Calculations with PET-OMAD-S in UPET 0.3.1 gave the elastic constant C33, elastic constant C12 and elastic constant C44 of the 18 crystals of space group P-3m1 in this table.

```
crystal,C33 (GPa),C12 (GPa),C44 (GPa)
CsLi3S2,8.6,8.60,5.69
ZrCu2Bi2,39.9,46.61,8.11
CsAu3Se2,8.0,10.36,10.68
KAu3Se2,12.6,17.95,11.10
PdPtTe2,179.3,105.84,20.94
CaMg2Bi2,61.6,22.66,25.98
SrMg2Sb2,61.1,25.29,29.02
CdPb2Se3,73.6,40.03,29.11
Cd5PbSe6,93.0,41.07,32.85
Ca2MgSe3,93.7,30.17,38.27
SnPb2S3,69.0,27.68,46.39
Mg2SnS3,126.2,41.14,48.98
Zn2PbN2,157.1,80.10,53.04
LaAl2N3,414.2,138.43,69.49
Ta3SiB2,205.2,131.16,82.52
CaMg2N2,170.2,69.19,95.75
Lu2MgC2,169.2,99.17,98.34
HfTaC2,586.3,104.63,117.19
```

Crystals with a higher elastic constant C44 mostly have a higher elastic constant C33. Compare SnPb2S3 and PdPtTe2: SnPb2S3 has the higher elastic constant C44 (46.39 GPa, 20.94 GPa), but the lower elastic constant C33 (69.0 GPa, 179.3 GPa). Likewise, Lu2MgC2 has a higher elastic constant C44 than LaAl2N3, 98.34 GPa compared with 69.49 GPa, and still its elastic constant C33 is lower, 169.2 GPa compared with 414.2 GPa. Those that contain nitrogen, 3 in all, average 72.76 GPa in elastic constant C44. The remaining crystals average 40.34 GPa. HfTaC2 has the highest elastic constant C44 in the table, 117.19 GPa. CsLi3S2 has the lowest elastic constant C44, 5.69 GPa.